For 7 point defects in crystals that contain germanium, the maximum atomic spin moment and gap between filled and empty levels are given in the following table. The values were obtained from calculations with revTPSS in VASP. The structures were not relaxed in these calculations. They had already been relaxed with PBE.

```
crystal    crystal structure                                               defect  max. spin moment of an atom (μB)  gap between filled and empty levels (eV)
Si13Ge3                   Cm          Si vacancy (site 2 of 13), cell of 31 atoms                              0.01                                      0.00
Si5GeN8                  I-4                            B-doped, cell of 28 atoms                              0.07                                      0.00
Mg2SiGeN4                 Pc            N vacancy (site 3 of 4), cell of 31 atoms                              0.14                                      0.42
Zr3Ge3N8                  R3  N vacancy (next to 1 Ge and 2 Zr), cell of 27 atoms                              0.22                                      0.12
Mg2SiGeO6                 Cm           Mg vacancy (6-fold site), cell of 29 atoms                              0.46                                      0.00
Hf2GeO6                 C222                                              16.7% N                              0.54                                      0.55
SiGeO4                    C2                            N-doped, cell of 36 atoms                              0.60                                      1.63
```

The table can be split into the 3 crystals that contain oxygen and the rest. The mean gap between filled and empty levels is 0.73 eV for the first group and 0.14 eV for the second. A larger gap between filled and empty levels mostly goes with a larger maximum atomic spin moment in this table, but not in every case. An exception to this tendency is formed by the N vacancy in Mg2SiGeN4 and the Mg vacancy in Mg2SiGeO6. The gap between filled and empty levels of the N vacancy in Mg2SiGeN4 is larger (0.42 eV against 0.00 eV), yet its maximum atomic spin moment (0.14 μB) is smaller than that of the Mg vacancy in Mg2SiGeO6 (0.46 μB).